### Results for crystals that contain silicon: elastic constant C11 and entropy at 298 K

Calculations were carried out with UPET 0.3.1 at the PET-OMAD-S level for 13 crystals that contain silicon. The elastic constant C11 and entropy at 298 K obtained are listed below.

| crystal | C11 (GPa) | entropy at 298 K (J/(K·mol of atoms)) |
|---|---|---|
| SiC (wurtzite) | 490 | 8.6 |
| TiSi3C4 (P3m1) | 392 | 10.8 |
| VSi2 (P6_222) | 359 | 18.8 |
| VCoSi (half-Heusler) | 330 | 20.2 |
| TiSiC2 (P3m1) | 323 | 13.1 |
| LaCo2Si2 (I4/mmm) | 239 | 25.7 |
| YNi2Si2 (I4/mmm) | 231 | 26.8 |
| OsSi (P2_13) | 224 | 26.2 |
| ZrIrSi3 (I4mm) | 197 | 30.5 |
| CaNi2Si2 (I4/mmm) | 188 | 26.4 |
| Si5C (P3m1) | 170 | 17.6 |
| Mg2Si (antifluorite) | 107 | 25.7 |
| SiGe2Pb (P-4m2) | 90 | 37.3 |

Among the crystals listed, the elastic constant C11 is highest for SiC, at 490 GPa, and lowest for SiGe2Pb, at 90 GPa. The elastic constant C11 and the entropy at 298 K are found to change in opposite directions in most cases.

Not every pair fits. For YNi2Si2 the elastic constant C11 is 231 GPa and the entropy at 298 K is 26.8 J/(K·mol of atoms). For Si5C they are 170 GPa and 17.6 J/(K·mol of atoms). The entropy at 298 K of YNi2Si2 is higher, although its elastic constant C11 is higher. When the crystals are divided according to whether they contain carbon, mean elastic constants C11 of 344 GPa (for the 4 that do) and 218 GPa (for the others) are found.